For 6 point defects in crystals that contain gallium we calculated the maximum atomic spin moment and maximum gap near the Fermi level with LDA in GPAW 26.7.0. The values are set out in the following table. Before these calculations, all structures had been relaxed using r2SCAN.

| crystal | crystal structure | defect | max. spin moment of an atom (μB) | max. gap near the Fermi level (eV) |
|---|---|---|---|---|
| ZnGa2S4 | I-4 | Sb-doped, cell of 35 atoms | 0.208 | 1.3 |
| GaAlN2 | P3m1 | Pb-doped, cell of 36 atoms | 0.131 | 1.6 |
| AlGaB2N4 | Amm2 | N vacancy (next to 2 B), cell of 31 atoms | 0.059 | 2.1 |
| GaN | zinc blende | V-doped, cell of 32 atoms | 1.630 | 2.2 |
| AlGaO3 | R32 | 12.5% Zn | 0.111 | 3.7 |
| GaInF6 | R-3 | Cd-doped, cell of 32 atoms | 0.169 | 4.0 |

The maximum gap near the Fermi level and the maximum atomic spin moment do not appear to be related in any consistent way here.